### Computed density, volume per atom and maximum zone-centre phonon frequency without LO shift of crystals of space group P3m1 that contain carbon

We calculated the density, volume per atom and maximum zone-centre phonon frequency without LO shift of 16 crystals of space group P3m1 that contain carbon with MACE-MPA-0. The runs were done in MACE 0.3.16. The table below collects the results.

```
crystal      density (g/cm³)  volume per atom (Å³)  max. phonon at Γ, no LO shift (cm⁻¹)
HfSi5C6                  4.7                11.504                                   840
HfSi4Ge2C3               5.6                14.114                                   795
Si6GePb2C7               5.6                13.595                                   836
GeC                      5.7                12.380                                   693
Ti2NiCN2                 5.8                 9.322                                   509
Al2Mo2CN3                6.4                 9.768                                   614
Ti3Ta3Al2C4              8.5                12.796                                   650
Zr3Ta3Al2C4              8.8                14.419                                   631
ZrWC2                    8.8                14.032                                   673
Hf3V3C4                  9.3                13.199                                   588
Ru2Mo2CN3                9.3                10.029                                   520
HfNb2CN2                 9.9                11.327                                   569
NbWMoC3                 10.5                10.800                                   564
Hf3Ta3Al2C4             11.5                14.181                                   592
TaWMo2C4                11.8                10.598                                   597
TaWMoC3                 12.8                10.726                                   577
```

We observe an inverse trend between the maximum zone-centre phonon frequency without LO shift and the density. Exceptions may occur. TaWMo2C4 and Ti2NiCN2 form an exception. TaWMo2C4 leads in maximum zone-centre phonon frequency without LO shift, with 597 cm⁻¹ against 509 cm⁻¹. Its density is higher nonetheless, with 11.8 g/cm³ against 5.8 g/cm³. Among these crystals, the maximum zone-centre phonon frequency without LO shift is highest for HfSi5C6 (840 cm⁻¹). It is lowest for Ti2NiCN2 (509 cm⁻¹).